## Crystals of space group P3m1: mean nearest-neighbour distance and formation energy

The table below gives the mean nearest-neighbour distance and formation energy of 10 crystals of space group P3m1. All values were obtained from LAK calculations carried out in VASP 6.6.1.

| crystal | mean nearest-neighbour distance (Å) | formation energy (eV/atom) |
|---|---|---|
| BaTiO3 | 2.1430 | -2.87 |
| ScBiO3 | 2.2473 | -2.39 |
| BaTiS3 | 2.6183 | -1.54 |
| BaTiSe3 | 2.7586 | -1.29 |
| TiTaNbN3 | 2.1723 | -1.21 |
| BaTiTe3 | 3.0088 | -0.86 |
| HfTa2SiC4 | 2.0248 | -0.12 |
| SiGe7 | 2.4793 | 0.03 |
| Si5Sn3 | 2.5069 | 0.28 |
| Si3Sn2Pb3 | 2.7177 | 0.42 |

Of the crystals considered, BaTiTe3 has the largest mean nearest-neighbour distance, at 3.0088 Å, whereas HfTa2SiC4, at 2.0248 Å, has the smallest. Within this set, the mean nearest-neighbour distance does not vary with the formation energy in any systematic way.